### Crystals of space group P-6m2: calculated densities of states near the Fermi level

The table lists the densities of states near the Fermi level of 11 crystals of space group P-6m2, calculated with LDA in Elk. All structures used here had previously been relaxed with PBE+D3(BJ). The mean atomic mass is not a calculated result but follows directly from the formula.

```
crystal    DOS within 0.2 eV of the Fermi level (states/eV per atom)  mean atomic mass (u)
ZnSiN2                                                          0.27                 30.37
VWS4                                                            0.51                 60.50
VReS4                                                           0.87                 60.90
VInP2Br2                                                        0.57                 64.59
TaMoS4                                                          0.40                 67.52
NbReS4                                                          0.76                 67.89
ReMoSe2S2                                                       0.38                 84.04
ReAsF                                                           0.70                 93.38
ZrTeSe                                                          0.44                 99.27
ReMoTe2S2                                                       0.42                100.25
ReTeS                                                           0.85                115.29
```

Within this set, the mean atomic mass and the density of states near the Fermi level vary largely independently of each other. VWS4 and VReS4 have almost the same mean atomic mass (60.50 u and 60.90 u) but clearly different values of density of states near the Fermi level (0.51 states/eV per atom and 0.87 states/eV per atom). VReS4 has the highest density of states near the Fermi level in the table, at 0.87 states/eV per atom, while ZnSiN2 has the lowest, at 0.27 states/eV per atom. The 6 crystals that contain rhenium have a mean density of states near the Fermi level of 0.66 states/eV per atom. For the remainder the mean is 0.44 states/eV per atom.